### Calculated bulk modulus, minimum direct gap, transverse speed of sound and Poisson's ratio for crystals that contain zirconium

This table gives the bulk modulus, minimum direct gap, transverse speed of sound and Poisson's ratio of 11 crystals that contain zirconium. The values are results of calculations with GFN1-xTB in tblite 0.8.0.

```
crystal    structure  bulk modulus (GPa)  minimum direct gap (eV)  transverse speed of sound (km/s)  Poisson's ratio
ZrSi5N8           Pm                 153                     1.60                              3.93            0.346
ZrSi4GeN8        I-4                 178                     2.09                              3.54            0.368
ZrSe2       I4_1/amd                  46                     0.48                              2.21            0.265
ZrSi3Ge3C       P3m1                  88                     1.03                              2.68            0.351
ZrSe2         Pca2_1                  63                     0.44                              2.24            0.293
ZrSi5N8        F-43m                 215                     2.09                              4.84            0.300
ZrSe2           Pa-3                  75                     0.19                              2.49            0.290
ZrSi5N8         R-3m                 227                     1.29                              5.88            0.232
ZrSe2         P2_1/c                  46                     0.58                              2.10            0.259
ZrSi5N8          I-4                 194                     1.90                              4.01            0.361
ZrS2          Pca2_1                  71                     0.67                              2.84            0.293
```

The mean minimum direct gap is 1.79 eV among the 5 crystals that contain nitrogen. It is 0.56 eV among all other entries. A trend is visible. Crystals with a larger minimum direct gap mostly show a higher bulk modulus. ZrSi4GeN8 is an exception. Its minimum direct gap is larger than that of ZrSi5N8 (R-3m) (2.09 eV against 1.29 eV). Yet its bulk modulus, 178 GPa, is lower than that of ZrSi5N8 (R-3m), 227 GPa. ZrSe2 (P2_1/c) is a further exception. Its minimum direct gap is larger than that of ZrSe2 (Pa-3), 0.58 eV against 0.19 eV. Yet its bulk modulus is lower, 46 GPa against 75 GPa.